Crystals that contain hafnium: maximum zone-centre phonon frequency without LO shift and electronic permittivity

The table below lists the maximum zone-centre phonon frequency without LO shift and electronic permittivity of 15 crystals that contain hafnium, all calculated at the LDA level with VASP.

| crystal | max. phonon at Γ, no LO shift (cm⁻¹) | electronic relative permittivity |
|---|---|---|
| HfSiO4 (I4_1md) | 916 | 4.35 |
| Li2HfMoO6 (R-3) | 884 | 6.19 |
| HfSiO4 (Cmmm) | 871 | 4.30 |
| HfO2 (rutile) | 817 | 4.76 |
| Zr3HfO8 (C222) | 808 | 4.40 |
| HfTiPb2O6 (P4mm) | 787 | 6.84 |
| ZrHf2TiO8 (P-42m) | 743 | 5.67 |
| HfTiO4 (I-4m2) | 704 | 5.44 |
| HfO2 (P4_2/nmc) | 686 | 5.17 |
| MgHf2ZnO6 (R3) | 680 | 4.33 |
| HfO2 (I4_1/amd) | 676 | 4.17 |
| MgHfO3 (P4mm) | 675 | 3.93 |
| ZrHfO4 (Pmmn) | 675 | 5.39 |
| ZrHfO4 (P-4m2) | 672 | 5.39 |
| ZrHfO4 (I-4m2) | 657 | 4.32 |

One looks in vain here for a systematic link between the electronic permittivity and the maximum zone-centre phonon frequency without LO shift. The extremes of maximum zone-centre phonon frequency without LO shift are found in HfSiO4 (I4_1md) (916 cm⁻¹) and ZrHfO4 (I-4m2) (657 cm⁻¹). With electronic permittivities of 4.30 and 4.32, HfSiO4 (Cmmm) and ZrHfO4 (I-4m2) are hardly distinguishable in this respect, yet the maximum zone-centre phonon frequency without LO shift is 871 cm⁻¹ for the one and 657 cm⁻¹ for the other.